**Lattice parameter b and volume per atom of crystals of space group Cccm**

For 9 crystals of space group Cccm, lattice parameter b and volume per atom were calculated with PBEsol using GPAW and are tabulated below. The mean atomic mass is not calculated but follows from the formula.

```
crystal,b (Å),volume per atom (Å³),mean atomic mass (u)
MgGa2S4,9.67,19.843,41.71
YSc2InN4,9.25,12.270,43.71
CaGa2S4,9.99,21.545,43.97
ZnGa2S4,9.67,19.239,47.58
SrGa2S4,10.35,23.200,50.76
Ga2CdS4,9.84,20.569,54.30
Zr2HfTiN4,8.91,11.101,58.10
Sc2GeTe4,11.53,27.889,96.13
In3Ni2Au,9.43,18.558,109.80
```

The lattice parameter b ranges from 8.91 Å for Zr2HfTiN4 to 11.53 Å for Sc2GeTe4. On the whole, the volume per atom is larger where the lattice parameter b is larger. The series MgGa2S4 9.67 Å, CaGa2S4 9.99 Å, SrGa2S4 10.35 Å changes one element down a group, and the lattice parameter b grows with each step.